Below are the mean nearest-neighbour distance, density of states near the Fermi level and work function for 7 single layers that contain selenium. I computed every value with PBEsol in GPAW.

| crystal | mean nearest-neighbour distance (Å) | DOS within 0.2 eV of the Fermi level (states/eV per atom) | work function (eV) |
|---|---|---|---|
| TaNbSe2O2 | 2.25 | 0.59 | 5.9 |
| CrSe2 | 2.46 | 0.84 | 5.4 |
| HfSn2Te4SeS | 2.73 | 0.23 | 5.2 |
| HfTaSe2S2 | 2.52 | 0.34 | 5.1 |
| HfTaSe4 | 2.60 | 0.36 | 4.9 |
| HfWSe4 | 2.57 | 0.54 | 4.9 |
| Zn2TeSe | 2.59 | 0.28 | 4.7 |

Crystals with a higher density of states near the Fermi level mostly have a smaller mean nearest-neighbour distance, though not in every case. CrSe2 and TaNbSe2O2 do not fit the trend: density of states near the Fermi level 0.84 states/eV per atom against 0.59 states/eV per atom, yet mean nearest-neighbour distance 2.46 Å against 2.25 Å, so the mean nearest-neighbour distance of CrSe2 is larger. The mean nearest-neighbour distance of HfSn2Te4SeS, 2.73 Å, is the largest mean nearest-neighbour distance here, while that of TaNbSe2O2, 2.25 Å, is the smallest mean nearest-neighbour distance.